How crystals that contain gallium compare in band gaps

Calculations with WC in Quantum ESPRESSO 7.5 supply the band gaps of 13 crystals that contain gallium, which the following table sets side by side. A prior relaxation with PBEsol fixes the crystal structures used here. We take the mean atomic mass straight from each formula rather than from the calculations.

| crystal | mean atomic mass (u) | band gap (eV) |
|---|---|---|
| La2GaNi2As (Imm2) | 90 | 0.000 |
| Ga3Sb2P (P3m1) | 81 | 0.000 |
| GaInAsP (Cm) | 73 | 0.266 |
| Ga3As2P (Imm2) | 65 | 0.817 |
| GaInS2 (Pmn2_1) | 62 | 1.294 |
| GaIn5N6 (P31m) | 61 | 0.000 |
| AlGaSbN (P3m1) | 58 | 0.000 |
| YGa4InN6 (P3m1) | 47 | 0.713 |
| YGa2InO6 (R3) | 44 | 2.447 |
| Y2ScGaN4 (P-42m) | 44 | 0.490 |
| NaGaO2 (R-3m) | 31 | 3.156 |
| ScGaB2N4 (P-42m) | 24 | 2.236 |
| Na2GaH4ClO4 (P4/nmm) | 18 | 4.172 |

On average, the band gap comes to 3.258 eV for the 3 crystals that contain oxygen and to 0.582 eV for the rest. Sort the crystals by band gap, and their mean atomic masses mostly run the other way. With a band gap of 0.817 eV, Ga3As2P outranks AlGaSbN at 0.000 eV. Its mean atomic mass, however, comes out higher: 65 u for Ga3As2P against 58 u for AlGaSbN. GaInS2 likewise defies the tendency when set against Y2ScGaN4. Its band gap reaches 1.294 eV, while Y2ScGaN4 stops at 0.490 eV. Yet the mean atomic mass of GaInS2, 62 u, is higher than that of Y2ScGaN4, 44 u. These calculations do not show whether all of these crystals can actually be made, and some of them exist only on paper.